The following table summarises the mean nearest-neighbour distance, density and maximum zone-centre phonon frequency without LO shift of 11 crystals that contain gallium, each calculated with SevenNet-l3i5+D3(BJ) as implemented in SevenNet 0.13.0.

```
crystal	structure	mean nearest-neighbour distance (Å)	density (g/cm³)	max. phonon at Γ, no LO shift (cm⁻¹)
Ga2SiO5	Pnnm	1.74	4.33	1019
AlGaB2N4	Amm2	1.70	4.39	917
Al5GaN6	P31m	1.89	3.78	735
ScAlGa2N4	P-42m	1.94	4.65	703
ScAlGa2O6	R3	1.93	5.13	678
LiGaO2	P4/mmm	1.92	5.37	640
Y2GaInN4	P-42m	2.09	5.52	607
Ga4TeSeS2	P3m1	2.45	4.60	296
Ga3In3Se4S2	Cm	2.50	4.98	289
Ga4TeSe3	P3m1	2.49	5.09	274
GaAuTeSe	I2_12_12_1	2.56	7.14	193
```

Of all entries, Ga2SiO5 shows the highest maximum zone-centre phonon frequency without LO shift, at 1019 cm⁻¹, while GaAuTeSe shows the lowest maximum zone-centre phonon frequency without LO shift, at 193 cm⁻¹. Looking down the table, one sees that the maximum zone-centre phonon frequency without LO shift mostly runs opposite to the mean nearest-neighbour distance: crystals with a larger mean nearest-neighbour distance usually have a lower maximum zone-centre phonon frequency without LO shift. A comparison of ScAlGa2N4 with LiGaO2 runs against this tendency: ScAlGa2N4 has a larger mean nearest-neighbour distance (1.94 Å against 1.92 Å), and yet its maximum zone-centre phonon frequency without LO shift, 703 cm⁻¹, is higher than the 640 cm⁻¹ of LiGaO2.